## A comparison of effective electron mass, band gap and density across crystals that contain selenium

The table below lists the effective electron mass, band gap and density of 13 crystals that contain selenium, as calculated with r2SCAN in GPAW 26.7.0.

\begin{tabular}{lrrr}
\hline
crystal & electron mass (mₑ) & band gap (eV) & density (g/cm³) \\
\hline
Na3BSe2S (Cc) & 1.4 & 2.6 & 2.830 \\
Na6ZnSe3S (P6\_3mc) & 0.2 & 2.5 & 3.017 \\
CaMg2CdSe4 (Cm) & 0.2 & 2.5 & 3.687 \\
LiGaSe2 (Pna2\_1) & 0.3 & 2.7 & 4.128 \\
SnSeS (I2\_12\_12\_1) & 0.3 & 2.0 & 4.168 \\
SnSeS (Cc) & 0.3 & 1.9 & 4.168 \\
MgSnTeSe (P3m1) & 0.2 & 0.5 & 4.300 \\
MgPbSeS (Pmm2) & 0.4 & 0.9 & 4.671 \\
ZnCd5Se5S (Cm) & 0.1 & 1.1 & 5.391 \\
MgCd2Se2S (P3m1) & 0.2 & 0.7 & 5.729 \\
NaBiSe2 (R-3m) & 0.2 & 1.4 & 6.017 \\
Zr3HfSe8 (P-43m) & 0.4 & 0.8 & 6.275 \\
TlBiSe2 (R-3m) & 0.1 & 0.4 & 7.894 \\
\hline
\end{tabular}

The table shows a broad inverse tendency: where the band gap is larger, the density is usually lower. One departure concerns NaBiSe2 and MgSnTeSe. With a band gap of 1.4 eV, NaBiSe2 exceeds MgSnTeSe (0.5 eV), while its density, at 6.017 g/cm³, is higher than that of MgSnTeSe, at 4.300 g/cm³.

Whether all of these crystals can actually be made is not something calculations of this kind reveal, and several exist only on paper.